We collect here the band gap and density of 15 crystals that contain zinc. Each value was computed with PBE using the unnamed code.

```
crystal	structure	band gap (eV)	density (g/cm³)
ZnPbSe2	P3m1	0.75	5.793
ZnSnO3	Pnma	1.09	6.723
Zn3Ag3Ge2	Pmm2	0.00	8.010
Zn3P2	P4_2/nmc	0.32	4.547
Zn4CoCuHg4	Cmm2	0.00	9.515
Zn3Cd2PbSe6	Cm	1.23	5.648
HfVZn6	P4/mmm	0.00	8.467
ZnFeC2O6	R-3	0.00	4.059
Mg3ZnCd8Pd2Pt2	Fmm2	0.00	9.157
MgZn3P2S	P4/mmm	0.00	3.908
ZnPbSe2	I4/mcm	0.00	7.395
ZnNi4Pb	P-6m2	0.00	10.312
Cu2ZnSnSe4	I-42m	0.00	5.440
Mg6Zn2AlN	P4/mmm	0.00	2.436
MnZnSe2	R3m	0.21	4.683
```

At 10.312 g/cm³, the density of ZnNi4Pb is the highest in the set. At 2.436 g/cm³, that of Mg6Zn2AlN is the lowest. Knowing the band gap of a crystal in this table says little about its density.